Table of volume per atom, elastic constant C11 and elastic constant C13 for crystals of space group R3m

We calculated the volume per atom, elastic constant C11 and elastic constant C13 of 11 crystals of space group R3m with MACE-MPA-0, using MACE 0.3.16, and collected the results in the table below. Calculations of this kind do not show whether all of these crystals can be made, and some of them exist only on paper.

| crystal | volume per atom (Å³) | C11 (GPa) | C13 (GPa) |
|---|---|---|---|
| SiGe3Sn6 | 30.078 | 68 | 34.8 |
| GaIn4As2P3 | 26.780 | 101 | 36.2 |
| Ge2TeSe | 25.831 | 75 | 20.3 |
| Ge4TeSe3 | 25.047 | 71 | 25.3 |
| Mg2Zn2CdS5 | 22.578 | 94 | 37.3 |
| YAsO3 | 17.952 | 132 | 47.6 |
| CoCu2Ag3Sn2 | 16.895 | 128 | 68.2 |
| Co2PtRu2Si10 | 14.521 | 190 | 148.6 |
| V2Ga2CoRe3 | 13.725 | 404 | 182.8 |
| Co3Ni4Pd8Pt | 13.704 | 296 | 110.6 |
| TaCo3CuW | 12.585 | 356 | 163.7 |

Crystals with a larger volume per atom tend to have a lower elastic constant C11, though not in every case. The trend does not hold for GaIn4As2P3 and Ge4TeSe3. The volume per atom is 26.780 Å³ for GaIn4As2P3 and 25.047 Å³ for Ge4TeSe3, while the elastic constant C11 is 101 GPa for GaIn4As2P3, which is higher than the 71 GPa of Ge4TeSe3.